### Table of volume per atom and density for crystals of space group I4/mmm

This table lists the volume per atom and density of 10 crystals of space group I4/mmm. All values were calculated with PBE in the unnamed plane-wave code.

| crystal | volume per atom (Å³) | density (g/cm³) |
|---|---|---|
| K | 73.60 | 0.9 |
| GeCl3 | 24.78 | 3.0 |
| ScSi2 | 18.19 | 3.1 |
| GeSe3 | 27.30 | 4.7 |
| La2GaP3 | 25.39 | 4.8 |
| AgCl | 22.04 | 5.4 |
| MgCd3Se4 | 23.04 | 6.1 |
| Zr2TiN3 | 11.42 | 6.6 |
| CuPd2F | 15.57 | 7.9 |
| Hf5H2 | 17.85 | 11.9 |

The largest volume per atom belongs to K (73.60 Å³). The smallest volume per atom belongs to Zr2TiN3 (11.42 Å³). The volume per atom and the density mostly move in opposite directions here. Where the volume per atom is larger, the density is usually lower.

Compare GeSe3 with GeCl3. The volume per atom is 27.30 Å³ for GeSe3 and 24.78 Å³ for GeCl3. By the tendency, you would expect the opposite of what we find: the density of GeSe3 is higher, 4.7 g/cm³ against 3.0 g/cm³. The crystal GeSe3 has the larger volume per atom, yet it is the denser of the two. The reason is atomic mass. Its atoms weigh 77 u on average, against 45 u for GeCl3. Density is mean atomic mass over volume per atom, so the heavier atoms more than make up for the extra room. The volume per atom of ScSi2 is 18.19 Å³, that of Hf5H2 is 17.85 Å³. These are close. Yet the density is 3.1 g/cm³ for ScSi2 and 11.9 g/cm³ for Hf5H2.